## Effective electron mass, minimum optical phonon frequency, effective hole mass and formation energy across crystals of space group Cmmm

For 13 crystals of space group Cmmm, we calculated the effective electron mass, minimum optical phonon frequency, effective hole mass and formation energy. The calculations used PBEsol and were carried out in VASP.

```
crystal    electron mass (mₑ)  min. optical phonon at Γ (cm⁻¹)  hole mass (mₑ)  formation energy (eV/atom)
GeTeO4                   0.86                             70.0            0.55                       -1.24
CaMgC4                   0.46                           -140.7            1.30                        0.30
TiSiO4                   0.81                             91.6            1.78                       -2.93
SrMgC4                   0.49                           -171.1            1.26                        0.35
MgBeC4                   0.39                           -373.0            1.49                        0.68
SiCO4                    0.44                           -648.6            1.54                       -1.06
Si2SnPbO8                0.21                             83.6            1.42                       -1.91
Sc2AlInN4                0.27                            137.2            0.29                       -1.24
Mg5ZnO6                  0.32                            170.3            0.82                       -2.59
ScSbO4                   0.33                            112.4            1.63                       -2.45
Mg6Te5Se                 0.22                            -34.2            0.31                       -0.88
Cs5Br2Cl3                0.32                             25.8            1.22                       -1.95
Cs3I2Br                  0.29                             31.0            0.87                       -1.76
```

Look down the table, and a pattern appears. A higher minimum optical phonon frequency generally goes with a lower formation energy. Sc2AlInN4 and Cs5Br2Cl3 go against this tendency. Sc2AlInN4 has the higher minimum optical phonon frequency, 137.2 cm⁻¹ against 25.8 cm⁻¹. Yet its formation energy is higher, -1.24 eV/atom against -1.95 eV/atom. Mg5ZnO6 has the highest minimum optical phonon frequency in the table. The lowest belongs to SiCO4.

A negative entry in this table should not be read literally. It marks an imaginary phonon frequency. Such a frequency tells us that the crystal is not stable in this form.